Results: shear modulus, elastic constant C44 and band gap of crystals of space group Pa-3

All 8 crystals of space group Pa-3 in the table were calculated in VASP 6.6.1 with PBE, and the shear modulus, elastic constant C44 and band gap given are the resulting values.

| crystal | shear modulus (GPa) | C44 (GPa) | band gap (eV) |
|---|---|---|---|
| CaTe2 | 10 | 8 | 1.723 |
| SrTe2 | 6 | 5 | 1.655 |
| GaP | 54 | 55 | 0.195 |
| InAs | 25 | 25 | 0.000 |
| NiAs2 | 56 | 40 | 0.000 |
| MgTe2 | 22 | 23 | 1.119 |
| GaAs | 40 | 41 | 0.000 |
| AlAs | 43 | 44 | 0.313 |

Crystals with a higher shear modulus mostly show a smaller band gap, with some exceptions. This does not hold for GaP and InAs. The shear modulus of GaP is higher (54 GPa against 25 GPa), but its band gap of 0.195 eV is larger than the 0.000 eV of InAs. Of the crystals in the table, 3 contain tellurium. Their mean band gap is 1.499 eV, while that of the others is 0.102 eV.